### Minimum direct gap, density and effective hole mass for a set of crystals of space group P-3m1

The data set covers 7 crystals of space group P-3m1. For each of them the table gives the minimum direct gap, density and effective hole mass, calculated with PBEsol in GPAW 26.7.0.

| crystal | minimum direct gap (eV) | density (g/cm³) | hole mass (mₑ) |
|---|---|---|---|
| LaLuAl2O6 | 3.603 | 6.23 | 1.93 |
| Ca3ZrTi2O9 | 2.441 | 4.08 | 1.30 |
| Ba3ZrTi2O9 | 2.277 | 6.21 | 1.14 |
| KNaBr2 | 4.100 | 3.04 | 1.08 |
| Ba3ZrSn2O9 | 2.957 | 6.90 | 1.08 |
| ScAgSe2 | 0.948 | 6.21 | 0.23 |
| CaZn2As2 | 0.448 | 5.23 | 0.15 |

Of all the crystals here, Ba3ZrSn2O9 has the highest density (6.90 g/cm³) and KNaBr2 the lowest density (3.04 g/cm³). Knowing the density of a crystal in this table tells little about its effective hole mass. LaLuAl2O6 and Ba3ZrTi2O9 have nearly the same density (6.23 g/cm³ and 6.21 g/cm³), but clearly different effective hole mass: 1.93 mₑ against 1.14 mₑ.